Calculations with PBE in GPAW gave the ionisation energy and electron affinity of 17 films that contain cadmium, which are listed in the table. Structure relaxation had been done earlier with PBEsol.

| crystal | crystal structure | film | ionisation energy (eV) | electron affinity (eV) |
|---|---|---|---|---|
| ZnCdSnO4(010) | – | 10 Å, Zn at the surface | 6.79 | 5.7 |
| CdSe(110) | rock salt | 8.0 Å | 4.98 | 4.9 |
| In2CdSe4(101) | I-42m | 5.2 Å | 6.05 | 4.6 |
| CdHg2Se3(11-20) | P3m1 | 8.7 Å | 5.40 | 4.6 |
| CaCdGeP2(11-20) | P6_3mc | 7.9 Å | 4.59 | 4.5 |
| Cd2Si2AsP3(11-20) | – | 8 Å, As at the surface | 5.00 | 4.5 |
| MgZnCdO3(11-20) | P3m1 | 10.0 Å | 5.62 | 4.4 |
| CdPbTe2(11-20) | R-3m | 6.6 Å | 4.49 | 4.4 |
| CdS(11-20) | wurtzite | 8.3 Å | 6.18 | 4.2 |
| Cd2SeS(11-20) | R3m | 6.3 Å | 5.74 | 4.0 |
| HgCdTe2(100) | Pmn2_1 | 9.2 Å | 5.21 | 3.9 |
| Cd2TeSe(11-20) | P3m1 | 6.7 Å | 5.58 | 3.8 |
| CdHgTeS(11-20) | P3m1 | 4.4 Å | 5.54 | 3.7 |
| Zn2Cd2TeS3(11-20) | – | 8 Å, Te at the surface | 5.81 | 3.6 |
| ZnCdTe2(110) | I-42d | 8.9 Å | 5.23 | 3.6 |
| Cd3TeSe2(11-20) | P3m1 | 4.4 Å | 5.52 | 3.4 |
| ZnCd3HgTe5(010) | Cm | 4.5 Å | 5.18 | 3.1 |

Across the entries, the electron affinity and the ionisation energy varied without a clear pattern between them. The highest ionisation energy in the table belonged to ZnCdSnO4(010) (6.79 eV), the lowest to CdPbTe2(11-20) (4.49 eV).